### Minimum direct gap, density and volume per atom in a set of crystals of space group P3m1

We calculated the minimum direct gap, density and volume per atom of 15 crystals of space group P3m1 with PBE, using VASP 6.6.1. The table shows the results. The column for mean atomic mass follows from the formula of each crystal and does not depend on the calculations.

```
crystal        minimum direct gap (eV)  density (g/cm³)  volume per atom (Å³)  mean atomic mass (u)
HgPbSe2                            0.5              6.6                 35.49                   141
ScIn3N4                            0.5              5.9                 15.69                    56
Cd2TeSe                            0.2              5.4                 32.99                   108
Zn5PbSe6                           1.0              5.4                 25.81                    84
YAlGa4N6                           1.8              5.3                 12.57                    40
Cd4Pb2TeS5                         1.1              5.2                 30.40                    96
AgSbSe2                            0.6              5.2                 30.95                    97
Zn2GeO3                            1.0              5.1                 13.74                    42
NaBiTe2                            1.1              4.8                 42.00                   122
Al3GaIn2As6                        0.2              4.5                 25.50                    69
ZnCd3S4                            1.2              4.5                 24.60                    66
BaSrCaMgSi2O8                      4.8              4.3                 13.20                    34
Mg6Te5Se                           2.0              3.6                 33.12                    72
CaZnCdS3                           1.5              3.4                 25.66                    52
Cs3SbAsCl9                         2.5              3.2                 34.26                    65
```

The minimum direct gap and the density tend to move in opposite directions: a larger minimum direct gap usually goes with a lower density. YAlGa4N6 and Al3GaIn2As6 break the pattern. The minimum direct gap is 1.8 eV for YAlGa4N6 and 0.2 eV for Al3GaIn2As6, yet the density of YAlGa4N6, 5.3 g/cm³, is higher than the 4.5 g/cm³ of Al3GaIn2As6.